For 16 crystals with the rock-salt structure, the table reports minimum direct gaps as obtained from calculations with HSE06. These calculations were carried out in PySCF 2.15.1. The atomic positions and cell shapes had been optimised with PBE in advance. The mean atomic mass requires no calculation beyond the formula of each crystal.

\begin{tabular}{lrr}
\hline
crystal & minimum direct gap (eV) & mean atomic mass (u) \\
\hline
LiF & 11.01 & 13.0 \\
LiCl & 7.54 & 21.2 \\
SrO & 5.08 & 51.8 \\
RbF & 7.41 & 52.2 \\
CaSe & 4.08 & 59.5 \\
SrS & 4.50 & 59.8 \\
RbCl & 6.06 & 60.5 \\
CdS & 2.42 & 72.2 \\
RbBr & 5.33 & 82.7 \\
BaS & 3.41 & 84.7 \\
RbI & 4.62 & 106.2 \\
SrTe & 3.06 & 107.6 \\
BaSe & 3.21 & 108.2 \\
PbS & 0.88 & 119.6 \\
SnTe & 0.35 & 123.2 \\
TlI & 2.65 & 165.6 \\
\hline
\end{tabular}

In most cases, a larger minimum direct gap goes with a lower mean atomic mass. RbBr runs against this tendency when compared with CaSe. Its minimum direct gap is larger, with 5.33 eV as opposed to 4.08 eV. Its mean atomic mass, however, is higher, with 82.7 u as opposed to 59.5 u. The minimum direct gap ranges from 0.35 eV for SnTe to 11.01 eV for LiF.